## Table of minimum optical phonon frequency and band gap for crystals that contain calcium

The table lists the minimum optical phonon frequency and band gap of 19 crystals that contain calcium. All values were calculated with PBE in VASP 6.6.1.

| crystal | structure | min. optical phonon at Γ (cm⁻¹) | band gap (eV) |
|---|---|---|---|
| Ca2InAgO4 | P4/mmm | -165.77 | 1.3 |
| CaC2 | I4/mmm | 213.72 | 1.4 |
| Ca2CdPd | Amm2 | 71.48 | 0.0 |
| Ca3Hg2 | P4/mbm | 46.08 | 0.0 |
| CaLiAlP2 | Pmmm | 95.29 | 0.0 |
| SrCaF4 | P4/mmm | 130.76 | 6.8 |
| Ca2CdHgS4 | P3m1 | 16.53 | 0.9 |
| K5Ca2Bi3 | I4/mmm | 29.44 | 0.0 |
| CaCdSn2 | P4/mmm | 47.81 | 0.0 |
| CaBe2As2 | P-3m1 | 81.77 | 0.7 |
| CaF2 | Pnma | 81.79 | 7.5 |
| CaHfAl2O6 | R32 | -201.44 | 3.9 |
| CaPdF6 | R-3 | 93.61 | 2.1 |
| Ca2TaBiO6 | Pmm2 | -134.66 | 1.7 |
| RbCa4AsO3 | P-6m2 | -28.87 | 1.3 |
| CaCl2 | rutile | 16.91 | 5.3 |
| Ca2TiGeO6 | R3 | 169.70 | 3.1 |
| CaLi2Si | P4/mmm | 127.37 | 0.0 |
| KCaIBr2 | Pmma | -43.27 | 3.3 |

There is no clear trend between band gap and minimum optical phonon frequency in this set of crystals. In the table, the minimum optical phonon frequency ranges from -201.44 cm⁻¹ for CaHfAl2O6 to 213.72 cm⁻¹ for CaC2. So CaC2 has the highest minimum optical phonon frequency and CaHfAl2O6 the lowest minimum optical phonon frequency. Any negative frequency in the table is really an imaginary one. It means that this form of the structure is not stable.